**Worked example: density, minimum direct gap and mean nearest-neighbour distance of crystals of three elements**

For 10 crystals of three elements, the density, minimum direct gap and mean nearest-neighbour distance are given in the following table. The values were obtained from calculations with rev-vdW-DF2 in VASP 6.6.1. The mean atomic mass in the table is not a result of the calculations. It follows directly from the formula.

| crystal | structure | mean atomic mass (u) | density (g/cm³) | minimum direct gap (eV) | mean nearest-neighbour distance (Å) |
|---|---|---|---|---|---|
| MnBiS3 | C2/m | 72.02 | 5.52 | 0.651 | 2.4080 |
| ScPtSb | half-Heusler | 120.60 | 9.35 | 0.706 | 2.7530 |
| Sn3Se4S2 | P3m1 | 81.79 | 5.40 | 0.806 | 2.6863 |
| ScB3N4 | Pm | 16.68 | 3.38 | 0.895 | 1.5606 |
| WMo2Se6 | P3m1 | 94.40 | 7.62 | 1.304 | 2.5419 |
| ZnSnO2 | Aem2 | 54.02 | 6.12 | 2.072 | 1.9949 |
| SrTiO3 | P4mm | 36.70 | 5.07 | 2.261 | 2.0881 |
| GaBN2 | Aem2 | 27.14 | 4.14 | 3.174 | 1.5569 |
| ScAlCl6 | R3 | 35.58 | 2.49 | 3.735 | 2.3583 |
| MgH2O2 | P-3m1 | 11.66 | 2.42 | 4.405 | 1.1993 |

For ScPtSb, the density is highest in the table, at 9.35 g/cm³. For MgH2O2, it is lowest, at 2.42 g/cm³. A higher density mostly goes with a higher mean atomic mass in this table, but not in every case. An exception to this tendency is formed by ZnSnO2 and Sn3Se4S2. The density of ZnSnO2 is higher (6.12 g/cm³ against 5.40 g/cm³), yet its mean atomic mass (54.02 u) is lower than that of Sn3Se4S2 (81.79 u). Density is mean atomic mass divided by volume per atom. Sn3Se4S2 has the heavier atoms, but its volume per atom of 25.174 Å³ exceeds the 14.648 Å³ of ZnSnO2, and this makes Sn3Se4S2 the less dense crystal.